## Calculated electron affinity and minimum direct gap for sheets that contain sulfur

Below are the electron affinity and minimum direct gap of 11 sheets that contain sulfur. All values come from PBE calculations run in GPAW. The calculations use geometries relaxed earlier with PBE+D3(BJ).

| crystal | form | electron affinity (eV) | minimum direct gap (eV) |
|---|---|---|---|
| WS2 | single layer | 3.772 | 1.9 |
| Ga3InSe2S2 | 2 layers | 3.952 | 1.6 |
| HfTiS4 | 2 layers | 5.702 | 0.3 |
| GaS | single layer | 3.737 | 2.8 |
| SnS2 | turned 180°, S over Sn | 5.289 | 1.7 |
| WMoS4 | single layer | 4.033 | 1.8 |
| ZrHf2S6 | single layer | 5.204 | 1.7 |
| Hf3TiSe7S | 2 layers | 5.229 | 0.3 |
| HfSnS4 | 2 layers | 6.305 | 0.8 |
| ZrHf3Se4S4 | single layer | 5.135 | 0.6 |
| ZrS2 | single layer | 5.377 | 1.5 |

With electron affinity values of 5.204 eV and 5.135 eV, ZrHf2S6 and ZrHf3Se4S4 are close in electron affinity. Their minimum direct gap values, 1.7 eV and 0.6 eV, are not. Crystals with a larger electron affinity tend to have a smaller minimum direct gap, though not without exception.

SnS2 is an exception to this: its electron affinity is larger than that of ZrHf3Se4S4 (5.289 eV against 5.135 eV), yet its minimum direct gap is larger (1.7 eV against 0.6 eV). Likewise, HfSnS4 has a larger electron affinity than Hf3TiSe7S (6.305 eV and 5.229 eV), while its minimum direct gap of 0.8 eV is larger than the 0.3 eV found for Hf3TiSe7S. Splitting the table, the 5 crystals that contain hafnium give a mean minimum direct gap of 0.7 eV and the others a mean of 1.9 eV.